# Calculated electron affinity, ionisation energy and mean nearest-neighbour distance of sheets that contain bismuth

The table lists electron affinity, ionisation energy and mean nearest-neighbour distance for 10 sheets that contain bismuth, calculated with PBE+D3(BJ) in GPAW 26.7.0.

| crystal | form | electron affinity (eV) | ionisation energy (eV) | mean nearest-neighbour distance (Å) |
|---|---|---|---|---|
| InBiSe3 | single layer | 5.062 | 5.68 | 2.80 |
| Bi2PICl2 | 2 layers | 4.001 | 5.07 | 2.75 |
| Bi2Se2S | turned 180°, Se over Bi | 5.039 | 5.61 | 2.87 |
| BiSb3Te4Se2 | 2 layers | 4.438 | 4.84 | 2.98 |
| BiI3 | single layer | 3.893 | 6.45 | 3.10 |
| BiSbI6 | 3 layers | 3.940 | 6.12 | 3.04 |
| Bi4BrCl3O4 | single layer | 4.708 | 7.35 | 2.58 |
| Ta2GaBiSe8 | single layer | 5.188 | 5.60 | 2.54 |
| Bi2Te2Se | turned 180°, Te over Te | 4.472 | 5.16 | 3.02 |
| MnBi2Te4 | turned 180°, Te over Te | 4.061 | 4.53 | 2.96 |

The electron affinity ranges from 3.893 eV for BiI3 to 5.188 eV for Ta2GaBiSe8. A larger electron affinity mostly goes with a smaller mean nearest-neighbour distance in this table. Bi2Te2Se and Bi2PICl2 do not follow this tendency. Bi2Te2Se has the larger electron affinity (4.472 eV against 4.001 eV), but its mean nearest-neighbour distance is larger (3.02 Å against 2.75 Å). Separating the 3 crystals that contain iodine from the others gives mean electron affinities of 3.945 eV and 4.710 eV, respectively.